## Films with (010) faces and their calculated band gap, ionisation energy and electron affinity

The table below lists the band gap, ionisation energy and electron affinity of 11 films with (010) faces, all calculated with PBE+D3 in CP2K 2026.2. The crystal structures had been relaxed beforehand with PBEsol.

```
crystal,crystal structure,film,band gap (eV),ionisation energy (eV),electron affinity (eV)
BiF3(010),Pnma,3.6 Å,4.24,8.49,4.3
SiGeO4(010),Pc,10.2 Å,3.57,8.04,4.5
CsPbBr3(010),Pnma,9.1 Å,3.20,5.80,2.6
KHS(010),P2_1/m,9.7 Å,3.16,4.91,1.8
SrCa3O4(010),C2/m,6.9 Å,2.23,3.50,1.3
Zn2Cd2TeSe3(010),Cm,8.4 Å,1.66,5.53,3.9
Li2Ga2Se3S(010),Cm,7.9 Å,1.39,5.65,4.3
InAlN2(010),Pna2_1,6.6 Å,1.34,5.55,4.2
AlGaInAs3(010),Imm2,8.2 Å,1.00,5.00,4.0
CdAs(010),Pbca,3.9 Å,0.92,4.47,3.6
SiGe2Sn(010),Fmm2,"14.8 Å, H-capped",0.34,4.42,4.1
```

There is a general tendency for the electron affinity to be larger where the ionisation energy is higher. CsPbBr3(010) and SiGe2Sn(010) go against this tendency: with an ionisation energy of 5.80 eV, CsPbBr3(010) exceeds SiGe2Sn(010) (4.42 eV) in this respect, yet its electron affinity, 2.6 eV, is smaller than that of SiGe2Sn(010), 4.1 eV.